The table lists the density of states near the Fermi level, volume per atom and reflectance at 589 nm of 6 crystals that contain molybdenum, which we calculate with r2SCAN in VASP.

```
crystal                    DOS within 0.2 eV of the Fermi level (states/eV per atom)  volume per atom (Å³)  reflectance at 589 nm (%)
Al2Mo3 (P4/mbm)                                                                  0.7                15.205                       45.2
Mo3P2 (P4/mbm)                                                                   0.7                14.072                       67.3
Ga2Mo3 (P4/mbm)                                                                  0.7                15.146                       46.2
Zr2TiMoN2 (Amm2)                                                                 0.5                14.094                       51.8
MoPbO3 (cubic perovskite)                                                        0.4                12.787                       51.8
BaMoO3 (cubic perovskite)                                                        0.4                13.185                       80.9
```

Where the reflectance at 589 nm is higher, the volume per atom is usually smaller. Mo3P2 and MoPbO3 run against this tendency: Mo3P2 has the higher reflectance at 589 nm of the two (67.3 % against 51.8 %), yet its volume per atom, 14.072 Å³, is larger than that of MoPbO3, 12.787 Å³. The table places BaMoO3 at the top in reflectance at 589 nm, with 80.9 %, and Al2Mo3 at the bottom, with 45.2 %.